Calculations with PBEsol in VASP 6.6.1 provided the Grüneisen parameter, longitudinal speed of sound and heat capacity at 300 K of the 10 crystals of space group R-3m collected in the following table.

| crystal | Grüneisen parameter at 300 K | longitudinal speed of sound (km/s) | isobaric heat capacity at 300 K (J/(K·mol of atoms)) |
|---|---|---|---|
| BaZn | 1.1 | 2.98 | 26 |
| K4HgP2 | 1.3 | 3.25 | 25 |
| YMg2B6 | 1.3 | 9.61 | 17 |
| ZrTi2B6 | 1.3 | 10.73 | 15 |
| ZrHf2B6 | 1.4 | 7.86 | 16 |
| Ti2MoB6 | 1.5 | 10.50 | 15 |
| NaSbTe2 | 1.5 | 3.19 | 25 |
| YTlS2 | 1.7 | 3.91 | 24 |
| Cu | 2.0 | 5.12 | 24 |
| CdSnSe2 | 2.3 | 3.79 | 25 |

The highest longitudinal speed of sound in the table belongs to ZrTi2B6, with 10.73 km/s. The lowest longitudinal speed of sound is that of BaZn, with 2.98 km/s. The heat capacity at 300 K and the longitudinal speed of sound vary largely in opposite directions: a higher heat capacity at 300 K usually coincides with a lower longitudinal speed of sound. YMg2B6 and ZrHf2B6 do not follow the tendency. The heat capacity at 300 K is 17 J/(K·mol of atoms) for YMg2B6 and 16 J/(K·mol of atoms) for ZrHf2B6, so higher for YMg2B6, while the longitudinal speed of sound of YMg2B6 (9.61 km/s) is higher than that of ZrHf2B6 (7.86 km/s). A comparison of averages gives a mean longitudinal speed of sound of 9.68 km/s for the 4 crystals that contain boron, against 3.71 km/s for all other entries.